# Crystals that contain platinum: Young's modulus and bulk modulus

Calculated Young's modulus and bulk modulus are given for 18 crystals that contain platinum. The calculations used MACE-MPA-0 and were run in MACE 0.3.16.

| crystal | structure | Young's modulus (GPa) | bulk modulus (GPa) |
|---|---|---|---|
| Cs3PtO2 | P4_2/mnm | 21.1 | 26 |
| AlIn5Pt3 | P3m1 | 66.7 | 85 |
| Al3CuPt4 | P3m1 | 133.5 | 167 |
| Hf3Ti3Al2Pt | Amm2 | 134.2 | 132 |
| Co2PdPtGe4 | Pm | 149.5 | 141 |
| Pd3PtSi3Ge | Pm | 149.8 | 144 |
| ScTaGa2Pt2 | Pmc2_1 | 153.5 | 167 |
| CoNi6PtSi4 | Pm | 169.7 | 186 |
| CoNi2Cu4Pt | P4/mmm | 171.6 | 164 |
| MnFePdPt | P4mm | 188.1 | 170 |
| Co3Pd2PtSi3 | Amm2 | 189.3 | 195 |
| Fe4NiPd2Pt | C2/m | 195.3 | 175 |
| ZnNi2Pt3 | C2/m | 196.9 | 201 |
| Ni2PdPt | Pmmm | 213.0 | 199 |
| Fe2Ni3Pt3 | P-4m2 | 235.2 | 217 |
| PtIrRu2Si4 | Pm | 239.1 | 192 |
| NiPtRu2 | C2/m | 316.0 | 258 |
| Al6PtRu5 | C2/m | 317.7 | 215 |

Crystals with a higher Young's modulus tend to have a higher bulk modulus as well, though not in every case. A counterexample is PtIrRu2Si4 against ZnNi2Pt3: its Young's modulus is higher (239.1 GPa against 196.9 GPa), but its bulk modulus of 192 GPa is lower than the 201 GPa of ZnNi2Pt3. The highest Young's modulus in the table belongs to Al6PtRu5 (317.7 GPa), the lowest to Cs3PtO2 (21.1 GPa). Splitting the table by whether the crystals contain ruthenium gives mean Young's moduli of 290.9 GPa for those 3 crystals and 157.8 GPa for the others.